The table lists density of states near the Fermi level, mean nearest-neighbour distance and Fermi velocity for 11 crystals of space group I4/mmm, all calculated at the r2SCAN level with VASP 6.6.1.

| crystal | DOS within 0.2 eV of the Fermi level (states/eV per atom) | mean nearest-neighbour distance (Å) | mean Fermi velocity (×10⁵ m/s) |
|---|---|---|---|
| Cu2AgPt | 0.256 | 2.639 | 9.3 |
| Zn3In | 0.283 | 2.892 | 16.0 |
| InAu2 | 0.311 | 2.819 | 12.0 |
| CaAu3 | 0.317 | 3.012 | 9.7 |
| LaC2 | 0.322 | 1.740 | 7.6 |
| TaW2 | 0.386 | 2.758 | 7.8 |
| HfCu2 | 0.472 | 2.629 | 2.7 |
| RbN2 | 0.660 | 1.737 | 3.3 |
| PaC2 | 0.748 | 1.698 | 4.0 |
| TiMo2 | 0.769 | 2.698 | 4.9 |
| RbO2 | 1.909 | 1.817 | 1.0 |

Broadly, where the mean nearest-neighbour distance is larger, the Fermi velocity is higher too. Not every pair fits. RbO2 has 1.817 Å for the mean nearest-neighbour distance and PaC2 has 1.698 Å, but the Fermi velocity of RbO2 (1.0 ×10⁵ m/s) is lower than that of PaC2 (4.0 ×10⁵ m/s). For Cu2AgPt the mean nearest-neighbour distance is 2.639 Å and for HfCu2 it is 2.629 Å, nearly equal. The Fermi velocity, however, is 9.3 ×10⁵ m/s for Cu2AgPt and 2.7 ×10⁵ m/s for HfCu2.